Here 10 crystals of space group P-6m2 are listed with lattice parameter a and effective hole mass. These values were calculated in GPAW 26.7.0 with r2SCAN+D3(BJ).

| crystal | a (Å) | hole mass (mₑ) |
|---|---|---|
| AlInTe2 | 4.1825 | 0.312 |
| BaCaO2 | 3.5420 | 0.982 |
| CaPbO2 | 3.4213 | 0.837 |
| InSe | 4.0136 | 0.221 |
| GeSiC2 | 3.1555 | 0.542 |
| GaInSe2 | 3.8810 | 0.304 |
| WMoSe4 | 3.2992 | 0.863 |
| Al4PN3 | 3.3660 | 1.670 |
| B2PN | 2.9078 | 0.118 |
| WMoTe2Se2 | 3.4047 | 0.619 |

In this table the lattice parameter a and the effective hole mass show no clear relation. For Al4PN3 the lattice parameter a is 3.3660 Å, close to the 3.4047 Å of WMoTe2Se2. The effective hole mass of Al4PN3, 1.670 mₑ, differs clearly from the 0.619 mₑ of WMoTe2Se2.